# Crystals that contain molybdenum, calculated density of states near the Fermi level, volume per atom and maximum zone-centre phonon frequency without LO shift

The table below lists the density of states near the Fermi level, volume per atom and maximum zone-centre phonon frequency without LO shift of 7 crystals that contain molybdenum, calculated with PBEsol in VASP 6.6.1. Unlike the other columns, the mean atomic mass followed directly from the formula.

| crystal | structure | mean atomic mass (u) | DOS within 0.2 eV of the Fermi level (states/eV per atom) | volume per atom (Å³) | max. phonon at Γ, no LO shift (cm⁻¹) |
|---|---|---|---|---|---|
| Pd8Mo | I4/mmm | 105 | 0.88 | 14.519 | 219 |
| HfMoN2 | P4/mmm | 76 | 0.62 | 10.643 | 494 |
| Ta2MoSi6 | C222 | 70 | 0.31 | 13.976 | 426 |
| MoP | rock salt | 63 | 1.19 | 14.732 | 247 |
| Ti3Ni2Mo | P4/mmm | 59 | 1.16 | 13.860 | 293 |
| Al2Mo | Fmmm | 50 | 0.57 | 15.326 | 330 |
| MoB4 | Immm | 28 | 0.08 | 8.392 | 883 |

As a tendency, a higher maximum zone-centre phonon frequency without LO shift went with a lower density of states near the Fermi level in this table. HfMoN2 and Ta2MoSi6 went against the tendency. The maximum zone-centre phonon frequency without LO shift was higher for HfMoN2 (494 cm⁻¹) than for Ta2MoSi6 (426 cm⁻¹), while the density of states near the Fermi level of HfMoN2 (0.62 states/eV per atom) was higher than that of Ta2MoSi6 (0.31 states/eV per atom).